**Calculated volume per atom and lattice parameter c for crystals of space group C2/m that contain hydrogen**

Here we look at 7 crystals of space group C2/m that contain hydrogen. For each one, the table gives the volume per atom and lattice parameter c, calculated with PET-OMat-S using UPET 0.3.1.

```
crystal        volume per atom (Å³)  c (Å)
Fe2PbAs2H2O10                 12.08   7.71
Cr2PbAs2H2O10                 11.97   7.70
Co2PbAs2H2O10                 11.35   7.66
Ru2PbAs2H2O10                 12.22   7.62
Ni2PbAs2H2O10                 11.49   7.59
Na3HF2                        13.23   6.70
ZrHfH4                         8.94   5.57
```

The crystal with the largest lattice parameter c is Fe2PbAs2H2O10 (7.71 Å), and the one with the smallest lattice parameter c is ZrHfH4 (5.57 Å). If we compare the volume per atom with the lattice parameter c, no clear pattern appears. Knowing one of them here does not tell us much about the other.

We should add that whether every one of these crystals can be made is not something these calculations reveal. Some of them are only on paper.